## Calculated mean nearest-neighbour distance, work function and surface energy of films that contain niobium

The table below gives the mean nearest-neighbour distance, work function and surface energy of 18 films that contain niobium. All values were obtained from PBE calculations carried out in the unnamed plane-wave code.

<table>
<tr><th>crystal</th><th>crystal structure</th><th>film</th><th>mean nearest-neighbour distance (Å)</th><th>work function (eV)</th><th>surface energy (J/m²)</th></tr>
<tr><td>TiNbO4(010)</td><td>Cmmm</td><td>6.8 Å</td><td>1.9212</td><td>4.154</td><td>0.5</td></tr>
<tr><td>Nb2V2CN3(010)</td><td>Cm</td><td>7.6 Å</td><td>1.9815</td><td>3.676</td><td>2.2</td></tr>
<tr><td>SrNb2PbO6(100)</td><td>I-42m</td><td>5.7 Å</td><td>2.0294</td><td>2.925</td><td>0.8</td></tr>
<tr><td>HfTaNb2N4(11-20)</td><td>P3m1</td><td>4.5 Å</td><td>2.0359</td><td>3.960</td><td>2.3</td></tr>
<tr><td>ScNbB2(100)</td><td>Pmn2_1</td><td>7.9 Å</td><td>2.0626</td><td>3.503</td><td>2.5</td></tr>
<tr><td>HfNb2VC4(11-20)</td><td>R3m</td><td>6.3 Å</td><td>2.0703</td><td>3.829</td><td>3.0</td></tr>
<tr><td>NbMo2CN2(11-20)</td><td>P3m1</td><td>7.3 Å</td><td>2.0991</td><td>4.278</td><td>2.6</td></tr>
<tr><td>Nb2CN(11-20)</td><td>R-3m</td><td>7.9 Å</td><td>2.1111</td><td>3.706</td><td>2.6</td></tr>
<tr><td>TaNb5N6(10-10)</td><td>P-62m</td><td>4.4 Å</td><td>2.1173</td><td>3.785</td><td>2.9</td></tr>
<tr><td>NbN(10-10)</td><td>NiAs type</td><td>7.8 Å</td><td>2.1570</td><td>3.622</td><td>2.1</td></tr>
<tr><td>ScNbC2(11-20)</td><td>R-3m</td><td>4.8 Å</td><td>2.1743</td><td>3.789</td><td>3.1</td></tr>
<tr><td>NbP(110)</td><td>I4_1md</td><td>7.1 Å</td><td>2.4668</td><td>3.954</td><td>2.2</td></tr>
<tr><td>NbReSi(10-10)</td><td>P-62m</td><td>11.9 Å</td><td>2.5248</td><td>4.467</td><td>2.6</td></tr>
<tr><td>NbMoAs2(10-10)</td><td>P-3m1</td><td>5.8 Å</td><td>2.5921</td><td>4.574</td><td>1.2</td></tr>
<tr><td>LiZrNbCu(010)</td><td>Pmm2</td><td>10.9 Å</td><td>2.6295</td><td>3.889</td><td>1.3</td></tr>
<tr><td>HfNbAl6(010)</td><td>C2/m</td><td>3.9 Å</td><td>2.6654</td><td>4.163</td><td>1.8</td></tr>
<tr><td>Ti5Nb(010)</td><td>Cm</td><td>5.7 Å</td><td>2.7034</td><td>3.407</td><td>1.9</td></tr>
<tr><td>Nb2W3(010)</td><td>Fmmm</td><td>9.1 Å</td><td>2.7338</td><td>4.583</td><td>2.8</td></tr>
</table>

Values of the surface energy range from 0.5 J/m² for TiNbO4(010) to 3.1 J/m² for ScNbC2(11-20). For the crystals in the table, the surface energy and the work function appear to be unrelated. Crystals that contain carbon, of which there are 5, show a mean surface energy of 2.7 J/m², against 1.9 J/m² for the rest of the table.